# Computed mean nearest-neighbour distance and net spin moment per atom for a set of crystals that contain oxygen

The table below lists the mean nearest-neighbour distance and net spin moment per atom of 9 crystals that contain oxygen. All values were calculated with PBEsol in VASP.

```
crystal             mean nearest-neighbour distance (Å)  net moment per atom (μB)
TiMnB2O6 (R-3)                                   1.5193                       0.5
CrNiO4 (Cmcm)                                    1.7026                       0.3
AlGaRu4O8 (F-43m)                                1.9033                       0.2
Li2CoNiO4 (I-4m2)                                1.9035                       0.1
Ba3Mn2O8 (R-3m)                                  1.9058                       0.3
ZrTiMo2O8 (C222)                                 1.9693                       0.3
SrCaFe2O4 (P4/mmm)                               2.0646                       0.7
CuPb2TeO6 (I4/m)                                 2.0944                       0.1
Pr2O3 (P-3m1)                                    2.3423                       0.8
```

The mean nearest-neighbour distance ranges from 1.5193 Å for TiMnB2O6 to 2.3423 Å for Pr2O3. A clear link between net spin moment per atom and mean nearest-neighbour distance is not apparent in this set of crystals.